# Table of densities of states near the Fermi level for crystals that contain nitrogen

The table lists 7 crystals that contain nitrogen together with their densities of states near the Fermi level, as calculated with optB88-vdW in SIESTA 5.4.2. For the geometry, we relied on structures relaxed earlier with PBEsol. Unlike the other columns, the mean atomic mass comes straight from the formula rather than from the calculations.

```
crystal           mean atomic mass (u)  DOS within 0.2 eV of the Fermi level (states/eV per atom)
VRu2N3 (P-6)                        49                                                        0.9
Zr2HfN3 (P-3m1)                     67                                                        0.3
TiMoN2 (Pnnm)                       43                                                        0.4
Zr2HfTiN2 (Amm2)                    73                                                        0.5
Ta2CrCN2 (P-6m2)                    76                                                        0.5
Nb2CN (P3m1)                        53                                                        0.7
HfNb2N3 (P-3m1)                     68                                                        0.4
```

The density of states near the Fermi level ranges from 0.3 states/eV per atom for Zr2HfN3 up to 0.9 states/eV per atom for VRu2N3. We see no clear relation between the density of states near the Fermi level and the mean atomic mass in this table.